# Computed values of density, volume per atom and minimum direct gap for crystals that contain bromine

Listed here are 8 crystals that contain bromine together with their density, volume per atom and minimum direct gap, each value having been calculated at the PBE level in the unnamed code.

```
crystal             structure  density (g/cm³)  volume per atom (Å³)  minimum direct gap (eV)
CsTlBrF2                 Imm2            5.138                 29.42                     2.53
Cd2BrCl3                P-6m2            3.573                 31.84                     0.96
CsCuAuBr3                Ama2            5.045                 34.73                     1.05
RbTl5BrCl5               Pmmm            5.242                 36.02                     2.63
RbGeIBr2               P4/mmm            4.005                 36.88                     0.47
TlBr                rock salt            6.073                 38.86                     2.30
CsSnBr3      cubic perovskite            3.952                 41.29                     0.68
Cs4NbBiBr12              R-3m            3.968                 41.67                     0.52
```

A larger minimum direct gap is usually accompanied by a higher density in this table. An exception is Cd2BrCl3 compared with RbGeIBr2. Its minimum direct gap is larger: 0.96 eV versus 0.47 eV. Its density is lower: 3.573 g/cm³ versus 4.005 g/cm³.